Density, mean nearest-neighbour distance and formation energy across a set of crystals of space group P-6m2

The table summarizes LDA results from the unnamed code for the density, mean nearest-neighbour distance and formation energy of 8 crystals of space group P-6m2.

| crystal | density (g/cm³) | mean nearest-neighbour distance (Å) | formation energy (eV/atom) |
|---|---|---|---|
| TiSiO4 | 1.93 | 1.652 | −3.15 |
| AlB5N6 | 2.32 | 1.513 | −0.96 |
| ReMoS4 | 6.83 | 2.379 | −0.77 |
| ReWS4 | 8.21 | 2.382 | −0.74 |
| AlBPN | 2.46 | 1.811 | −0.55 |
| La2GaInNi8 | 8.84 | 2.471 | −0.34 |
| Pd2Ru2SiGe | 10.64 | 2.482 | −0.21 |
| Al3Hg | 6.69 | 2.814 | 0.06 |

Broadly, crystals with a higher formation energy also tend to have a larger mean nearest-neighbour distance. Not every crystal follows this pattern. Compare AlB5N6 and TiSiO4, whose formation energy values are −0.96 eV/atom and −3.15 eV/atom, respectively. Although the formation energy of AlB5N6 is higher, its mean nearest-neighbour distance (1.513 Å) is smaller than that of TiSiO4 (1.652 Å).